## Substitution energy and distance to the site's neighbours of point defects in crystals that contain arsenic

Using r2SCAN in the unnamed code, substitution energy and distance to the site's neighbours were calculated for 10 point defects in crystals that contain arsenic, and the table gives the results.

\begin{tabular}{lrrrr}
\hline
crystal & crystal structure & defect & substitution energy (eV) & mean distance to neighbours (Å) \\
\hline
InAs & zinc blende & B-doped, cell of 32 atoms & 1.98 & 2.17 \\
Mg2Si2AsP3 & C2 & Te-doped, cell of 32 atoms & 1.54 & 2.72 \\
AlGa7As8 & Pm & Ge-doped, cell of 32 atoms & 1.46 & 2.42 \\
In8As5N3 & I-4m2 & Ge-doped, cell of 32 atoms & 1.22 & 2.62 \\
GaInSbAs & Pmm2 & Pb-doped, cell of 32 atoms & 1.05 & 2.87 \\
Al2In5Sb3As4 & R3m & Zn-doped, cell of 42 atoms & 0.59 & 2.62 \\
TaAs & I4\_1md & V-doped, cell of 36 atoms & 0.39 & 2.56 \\
CuAsS & Pnma & Ni-doped, cell of 24 atoms & 0.17 & 2.21 \\
LiAsSe2 & C2/m & Si-doped, cell of 32 atoms & 0.16 & 2.36 \\
Ga7Sb6As & R3m & P-doped, cell of 42 atoms & -0.31 & 2.42 \\
\hline
\end{tabular}

The substitution energy does not follow the distance to the site's neighbours in any clear way across these crystals. Of the crystals in the table, Pb-doped GaInSbAs has the largest distance to the site's neighbours, 2.87 Å, and B-doped InAs the smallest distance to the site's neighbours, 2.17 Å.

Defect energies are given for neutral defects, with atoms exchanged with the pure elements.